**The distance to the site's neighbours, density of states near the Fermi level and change in volume per atom of point defects in crystals that contain phosphorus**

This table gathers distance to the site's neighbours, density of states near the Fermi level and change in volume per atom for 6 point defects in crystals that contain phosphorus. All of them came from TPSS calculations run in VASP 6.6.1.

| crystal | crystal structure | defect | mean distance to neighbours (Å) | DOS within 0.4 eV of the Fermi level (states/eV per atom) | change in volume (%) |
|---|---|---|---|---|---|
| In2Pt10AsP | Pmmm | 5% Ga | 2.86 | 0.313 | 0.503 |
| MgPd5P | P4/mmm | Cd-doped, cell of 28 atoms | 2.83 | 0.334 | 0.649 |
| Ca2P | R-3m | 25% O, −1% biaxial strain in the (0001) plane | 2.59 | 0.482 | -5.340 |
| Al2BiP | R-3m | 12.5% Hf, −1.2% biaxial strain in the (0001) plane | 2.58 | 0.471 | 0.270 |
| TaWMo2P4 | Pmm2 | 25% B | 2.37 | 0.400 | -5.276 |
| Fe2P | P4/nmm | 25% Mn | 2.32 | 0.823 | 3.286 |

The change in volume per atom ranged from -5.340 % for Ca2P with 25% O to 3.286 % for Fe2P with 25% Mn. The distances to the site's neighbours did not follow the changes in volume per atom in any evident way.